This table lists the minimum direct gap and electron affinity of 15 films with (110) faces, as calculated with PBE in VASP. Before these calculations, all structures were relaxed with PBEsol.

| crystal | crystal structure | film | minimum direct gap (eV) | electron affinity (eV) |
|---|---|---|---|---|
| SrF2(110) | fluorite | 10.2 Å | 5.5 | 0.93 |
| CaCl2(110) | fluorite | 4.7 Å | 4.8 | 1.87 |
| SiGeO4(110) | C222_1 | 10.0 Å | 3.9 | 4.26 |
| HfTiO4(110) | C2/m | 10.9 Å | 3.3 | 3.97 |
| AlN(110) | zinc blende | 6.2 Å | 2.7 | 3.27 |
| Mg3Zn2O5(110) | I4/mmm | 8.5 Å | 2.5 | 2.69 |
| C(110) | diamond | 15.1 Å, H-capped | 2.0 | 0.99 |
| BaS(110) | – | 11 Å, Ba at the surface | 1.6 | 2.08 |
| BP(110) | zinc blende | 6.4 Å | 1.5 | 5.13 |
| InP(110) | zinc blende | 10.4 Å | 1.2 | 4.09 |
| CuCl(110) | zinc blende | 13.1 Å | 1.2 | 4.05 |
| SiTe2(110) | I-42d | 15.5 Å | 1.0 | 4.46 |
| InAs(110) | zinc blende | 8.6 Å | 0.9 | 4.02 |
| TiSnSe4(110) | Imma | 10.4 Å | 0.5 | 5.20 |
| HgTe(110) | zinc blende | 11.5 Å | 0.4 | 4.39 |

- In most cases, the crystals whose minimum direct gap is larger have a smaller electron affinity.
- Against the tendency, SiGeO4(110) has a larger minimum direct gap than BaS(110) (3.9 eV against 1.6 eV) and still an electron affinity that is larger, 4.26 eV against 2.08 eV.
- Of all entries, SrF2(110) has the largest minimum direct gap, at 5.5 eV, and HgTe(110) the smallest, at 0.4 eV.